### The change in volume per atom and distance to the site's neighbours of tin-doped crystals

None of the numbers below were measured. The change in volume per atom and distance to the site's neighbours of these 10 tin-doped crystals were calculated with CHGNet 0.3.0 in the chgnet package.

```
crystal   crystal structure                      defect  change in volume (%)  mean distance to neighbours (Å)
NbPO5                P4/nmm  Sn-doped, cell of 28 atoms                 −2.10                            2.056
La2BiO2              I4/mmm  Sn-doped, cell of 25 atoms                 −1.39                            3.899
CdPbSe2              P6_3mc  Sn-doped, cell of 32 atoms                 −0.96                            2.662
Sr3SiO                 Imma  Sn-doped, cell of 40 atoms                  0.98                            3.673
Cs2GeCl6              Fm-3m  Sn-doped, cell of 36 atoms                  1.14                            2.474
HfTi3O8                Immm  Sn-doped, cell of 36 atoms                  1.40                            2.080
NbP                  I4_1md  Sn-doped, cell of 36 atoms                  1.74                            2.749
CeAl2           cubic Laves  Sn-doped, cell of 24 atoms                  1.82                            2.989
GaFeCo2             Heusler  Sn-doped, cell of 32 atoms                  1.87                            2.594
VMnCuO4                Cmcm  Sn-doped, cell of 28 atoms                  2.16                            1.991
```

Sn-doped VMnCuO4 has the largest change in volume per atom in the table, at 2.16 %, and Sn-doped NbPO5 the smallest, at −2.10 %. Whatever the change in volume per atom, the distance to the site's neighbours seems to go its own way in this table.